**Computed density of states near the Fermi level, distance to the site's neighbours and change in volume per atom: point defects in crystals that contain titanium**

The density of states near the Fermi level, distance to the site's neighbours and change in volume per atom shown here for 8 point defects in crystals that contain titanium are calculated values. VASP was used, with PBE as the method.

| crystal | crystal structure | defect | DOS within 0.4 eV of the Fermi level (states/eV per atom) | mean distance to neighbours (Å) | change in volume (%) |
|---|---|---|---|---|---|
| TiN | rock salt | Hf-doped, cell of 32 atoms | 0.41 | 2.169 | 1.6 |
| Ti5CN4 | I4/m | 6.67% Mn | 0.44 | 2.120 | -0.7 |
| TiMoC | P3m1 | N-doped, cell of 27 atoms | 0.57 | 2.112 | -0.3 |
| TiPtSi2 | Pmn2_1 | 6.25% Ge | 0.43 | 2.629 | 0.5 |
| HfTiSiC | Pmc2_1 | P-doped, cell of 32 atoms | 0.39 | 2.320 | 2.4 |
| Hf3TiN4 | Pm-3m | O-doped, cell of 32 atoms | 0.37 | 2.360 | 0.3 |
| TiTaNbN3 | P-6m2 | 25% Bi | 0.40 | 2.821 | 7.8 |
| ZrTi2O | Cmmm | 25% W | 0.80 | 3.050 | -4.1 |

Among the listed crystals, the change in volume per atom is largest for TiTaNbN3 with 25% Bi, at 7.8 %, and smallest for ZrTi2O with 25% W, at -4.1 %. In general, the change in volume per atom is smaller where the density of states near the Fermi level is higher. An exception is found for Hf-doped TiN and O-doped Hf3TiN4: the density of states near the Fermi level of Hf-doped TiN is higher (0.41 states/eV per atom against 0.37 states/eV per atom), yet its change in volume per atom is larger (1.6 % against 0.3 %).